Defect formation energy, maximum shift of a host atom and density of states near the Fermi level of point defects in crystals that contain palladium from calculation

In a series of GPAW 26.7.0 calculations with PBEsol, the defect formation energy, maximum shift of a host atom and density of states near the Fermi level were determined for 7 point defects in crystals that contain palladium, and the table summarizes the outcome.

| crystal | crystal structure | defect | defect formation energy (eV) | max. shift of a host atom (Å) | DOS within 0.4 eV of the Fermi level (states/eV per atom) |
|---|---|---|---|---|---|
| PdSe2 | Pa-3 | Se interstitial, cell of 25 atoms | 3.2 | 1.274 | 0.5 |
| TiPd2MoSi4 | P4/mmm | Ti vacancy, cell of 31 atoms | 2.1 | 0.115 | 0.5 |
| HfNi2PdGe2 | P4mm | Ni-on-Hf antisite, cell of 24 atoms | 1.3 | 0.191 | 0.7 |
| LiPd2Sn | Heusler | Sn-on-Li antisite, cell of 32 atoms | 1.2 | 0.096 | 0.4 |
| LiPd | WC type | Li vacancy, cell of 35 atoms | 1.2 | 0.094 | 0.3 |
| ZnPd | P4/mmm | H interstitial, cell of 33 atoms | 0.7 | 0.170 | 0.2 |
| Al2Ga2PdGe | R3m | Ga-on-Al antisite (10-fold site), cell of 24 atoms | 0.2 | 0.029 | 0.3 |

A general tendency emerges from the data, in that a higher defect formation energy is usually found in crystals with a higher density of states near the Fermi level. One pair that departs from this trend is the Ni-on-Hf antisite in HfNi2PdGe2 and the Se interstitial in PdSe2. Although the density of states near the Fermi level of the Ni-on-Hf antisite in HfNi2PdGe2 is higher (0.7 states/eV per atom compared with 0.5 states/eV per atom), its defect formation energy of 1.3 eV is lower than the 3.2 eV found for the Se interstitial in PdSe2. At the upper end of the defect formation energy values stands the Se interstitial in PdSe2 with 3.2 eV, and at the lower end stands the Ga-on-Al antisite in Al2Ga2PdGe with 0.2 eV.

Energies of the defects are given for neutral defects and for exchange of atoms with the pure elements.